Density of states near the Fermi level and mean nearest-neighbour distance of films with (010) faces

Here we collect 11 films with (010) faces together with their density of states near the Fermi level and mean nearest-neighbour distance. Every value was calculated with PBEsol, using CP2K.

```
crystal          crystal structure                     film  DOS within 0.2 eV of the Fermi level (states/eV per atom)  mean nearest-neighbour distance (Å)
RuWO4(010)                    Cmmm                   10.3 Å                                                       0.44                                1.935
YGe(010)                      Cmcm                   21.5 Å                                                       0.52                                2.834
GeC3N4(010)                      –  11 Å, Ge at the surface                                                       0.18                                1.500
PtIrGe2(010)                Pmn2_1                   11.0 Å                                                       0.51                                2.486
TiTaSi2(010)                     –   8 Å, Ta at the surface                                                       0.67                                2.618
VSn2(010)                     Fddd                    7.1 Å                                                       0.93                                2.683
PtGe2(010)                    Pnnm                   12.4 Å                                                       0.45                                2.501
Si3Ge4Sn2C(010)               Imm2                    6.0 Å                                                       0.40                                2.373
SiC3N4(010)                      –  11 Å, Si at the surface                                                       0.25                                1.459
PdPtSi2(010)                P2_1/m                    5.3 Å                                                       0.42                                2.390
TiPtSi2(010)                Pmn2_1                   10.9 Å                                                       0.52                                2.496
```

Of all the crystals in the table, VSn2(010) has the highest density of states near the Fermi level, 0.93 states/eV per atom, and GeC3N4(010) the lowest, 0.18 states/eV per atom. If we compare two crystals, the one with the larger mean nearest-neighbour distance will in most cases also have the higher density of states near the Fermi level. One exception: YGe(010) has a larger mean nearest-neighbour distance than TiTaSi2(010) (2.834 Å against 2.618 Å), while its density of states near the Fermi level is lower (0.52 states/eV per atom against 0.67 states/eV per atom). The mean density of states near the Fermi level is 0.28 states/eV per atom for the 3 crystals that contain carbon and 0.56 states/eV per atom for all the others.